### Reading a table of crystals of space group F-43m: mean nearest-neighbour distance, density and net spin moment per atom

The mean nearest-neighbour distance, density and net spin moment per atom of 17 crystals of space group F-43m appear in the table that follows. They come from calculations with PBE, carried out in GPAW.

```
crystal,mean nearest-neighbour distance (Å),density (g/cm³),net moment per atom (μB)
AlCoCuIr,2.548,11.14,0.277
TaNbCo4,2.515,11.10,0.187
TiCo4W,2.477,10.64,0.284
TiTaNi4,2.518,10.05,0.107
AlCoCuRu,2.541,8.23,0.404
TaFeGePbO6,2.160,7.93,0.500
AlCu2Mo,2.622,7.48,0.356
GaMo4Te8,2.647,7.40,0.071
SrZrFe4,2.714,6.91,1.150
CoNiRh4S8,2.239,5.67,0.077
Ti2CoSi,2.607,5.56,0.750
LiMn4CuS8,2.311,3.87,0.715
V4GaS8,2.313,3.80,0.385
CsRbVF6,2.169,3.49,0.111
K2ZrNiO4,2.347,2.78,0.261
CsNaMnH6,1.957,2.40,0.333
CsKMnH6,1.979,2.37,0.333
```

The density does not follow the net spin moment per atom in any obvious way here. At one end of the range of net spin moments per atom stands SrZrFe4, with 1.150 μB. At the other end is GaMo4Te8, with 0.071 μB. Averaged over the 3 crystals that contain nickel, the net spin moment per atom comes to 0.148 μB, compared with 0.418 μB for the rest.